The values of minimum optical phonon frequency and lattice parameter c below were calculated, not measured. They cover 12 crystals of space group R3m that contain arsenic and were obtained with LDA in GPAW.

| crystal | min. optical phonon at Γ (cm⁻¹) | c (Å) |
|---|---|---|
| GaInAs2 | 48.27 | 20.23 |
| Al2AsP | 86.41 | 19.18 |
| BeGeAs2 | 71.68 | 18.48 |
| AlGaSbAs | 54.49 | 20.31 |
| GaTlAsP | 44.38 | 20.04 |
| GaBAsP | 96.84 | 17.85 |
| GaInSbAs | 42.24 | 21.07 |
| ScGaAsP | 43.47 | 20.36 |
| Al2SbAs | 58.43 | 20.37 |
| AlInAsP | 67.40 | 19.90 |
| GaAlAs2 | 63.92 | 19.51 |
| AlTlAsP | 52.45 | 20.13 |

Of all entries, GaBAsP has the highest minimum optical phonon frequency (96.84 cm⁻¹). GaInSbAs has the lowest (42.24 cm⁻¹). On the whole, the minimum optical phonon frequency drops as the lattice parameter c rises. The tendency does not hold for Al2SbAs and GaTlAsP. Al2SbAs has a larger lattice parameter c (20.37 Å vs. 20.04 Å). Its minimum optical phonon frequency is nonetheless higher (58.43 cm⁻¹ vs. 44.38 cm⁻¹).